Calculated work function and net spin moment per atom of films that contain cobalt

Calculated with r2SCAN in the unnamed plane-wave code, the work function and net spin moment per atom of 10 films that contain cobalt are collected in the table below. Before these calculations, all structures were relaxed with PBE.

| crystal | crystal structure | film | work function (eV) | net moment per atom (μB) |
|---|---|---|---|---|
| Co2Cu5Pt7(11-20) | – | 10 Å, Co at the surface | 4.6 | 0.38 |
| CoAg(11-20) | R-3m | 9.5 Å | 4.1 | 0.97 |
| Mn4Al6Co5Ni5(110) | – | 10 Å, Mn at the surface | 4.7 | 1.05 |
| Co2Ir(110) | – | 8 Å, Ir at the surface | 5.1 | 1.47 |
| Fe3CoB2(110) | Fmm2 | 3.6 Å | 4.1 | 1.54 |
| Fe2CoPt(010) | Immm | 6.4 Å | 4.9 | 2.11 |
| Mn2CoSi(110) | F-43m | 4.0 Å | 4.2 | 2.21 |
| FeCo(110) | – | 12 Å, Fe at the surface | 4.9 | 2.38 |
| Fe3Co2(0001) | R-3m | 12.3 Å | 4.4 | 2.41 |
| MnFe2Co3(110) | – | 12 Å, Mn at the surface | 4.7 | 2.49 |

Across this set, the work function does not follow the net spin moment per atom in any clear way.